Films that contain gallium, electron affinity, surface energy, band gap and ionisation energy

The numbers in this table are calculated, not measured: electron affinity, surface energy, band gap and ionisation energy for 9 films that contain gallium, from PBE runs in Quantum ESPRESSO.

| crystal | crystal structure | film | electron affinity (eV) | surface energy (J/m²) | band gap (eV) | ionisation energy (eV) |
|---|---|---|---|---|---|---|
| Ga2InN3(010) | Imm2 | 5.0 Å | 4.79 | 1.6 | 1.0 | 5.81 |
| AlGaPN(11-20) | P3m1 | 5.3 Å | 4.43 | 0.6 | 1.0 | 5.44 |
| AlGaSbP(11-20) | P3m1 | 4.1 Å | 3.82 | 0.4 | 1.6 | 5.43 |
| Al2GaAs2P(010) | Imm2 | 6.0 Å | 4.86 | 0.8 | 0.5 | 5.35 |
| Ga4As3P(11-20) | R3m | 10.1 Å | 4.12 | 0.6 | 0.9 | 5.00 |
| Al3GaPN3(11-20) | P3m1 | 6.6 Å | 3.47 | 0.9 | 1.5 | 4.96 |
| Ga2InSb2P(11-20) | P3m1 | 6.5 Å | 4.46 | 0.4 | 0.5 | 4.91 |
| AlGa4Sb5(11-20) | R3m | 4.4 Å | 3.86 | 0.4 | 1.0 | 4.88 |
| GaAlSb2(11-20) | R3m | 8.8 Å | 3.96 | 0.5 | 0.7 | 4.70 |

With electron affinity values of 3.82 eV and 3.86 eV, AlGaSbP(11-20) and AlGa4Sb5(11-20) are almost level, yet their band gaps differ clearly (1.6 eV against 1.0 eV). Roughly speaking, band gap runs against electron affinity: a larger electron affinity mostly goes with a smaller band gap. Compare Ga2InN3(010) with GaAlSb2(11-20): electron affinity is 4.79 eV and 3.96 eV, band gap is 1.0 eV and 0.7 eV. So Ga2InN3(010) has the larger electron affinity but the larger band gap.